Table of lattice parameter a and minimum direct gap for crystals of space group P-4m2 that contain tin

For 9 crystals of space group P-4m2 that contain tin, the lattice parameter a and minimum direct gap below were calculated with LAK using VASP.

```
crystal    a (Å)  minimum direct gap (eV)
Si2GeSn   4.1322                      0.8
SiGeSn2   4.3701                      0.3
SiGe2Sn   4.1771                      0.4
Si7Sn     3.9607                      0.9
Si7Ge8Sn  4.0226                      0.8
Si3Sn     4.0650                      1.0
HfSnO4    3.5722                      3.0
GeSnC2    3.4332                      2.0
ZnSnP2    4.0538                      1.2
```

Minimum direct gap and lattice parameter a tend to run opposite ways: a larger minimum direct gap mostly means a smaller lattice parameter a. Against this, Si3Sn has a larger minimum direct gap than Si7Ge8Sn (1.0 eV against 0.8 eV) but a larger lattice parameter a (4.0650 Å against 4.0226 Å).